Quantum ESPRESSO was used with PBEsol to calculate volume per atom, density and band gap. The calculations cover 8 crystals of space group I-4 that contain antimony. The table below gives the results.

| crystal | volume per atom (Å³) | density (g/cm³) | band gap (eV) |
|---|---|---|---|
| Al4SbAs2P | 23.65 | 3.603 | 0.97 |
| AlCdSbS4 | 24.57 | 3.760 | 0.86 |
| Mg2SiSnSb4 | 32.09 | 4.415 | 0.66 |
| AlIn4SbP4 | 25.70 | 4.729 | 0.77 |
| AlGa4Sb5 | 28.54 | 5.322 | 0.33 |
| AlIn4SbAs4 | 28.11 | 5.363 | 0.00 |
| AlGaIn2Sb4 | 31.46 | 5.366 | 0.17 |
| AlGaInBiSb4 | 33.54 | 5.616 | 0.00 |

- Sorting by band gap gives a rough picture of the density. Crystals with a larger band gap mostly have a lower density.
- AlIn4SbP4 and Mg2SiSnSb4 are an example of an exception. Although the band gap of AlIn4SbP4 is larger, at 0.77 eV against 0.66 eV, its density is higher, at 4.729 g/cm³ against 4.415 g/cm³.
- Consider the 3 crystals that contain gallium. Their density averages 5.435 g/cm³. The remaining crystals average 4.374 g/cm³.
- For AlGaInBiSb4, the density is 5.616 g/cm³. No other crystal in the table reaches this value. At the other end, Al4SbAs2P has the lowest density, 3.603 g/cm³.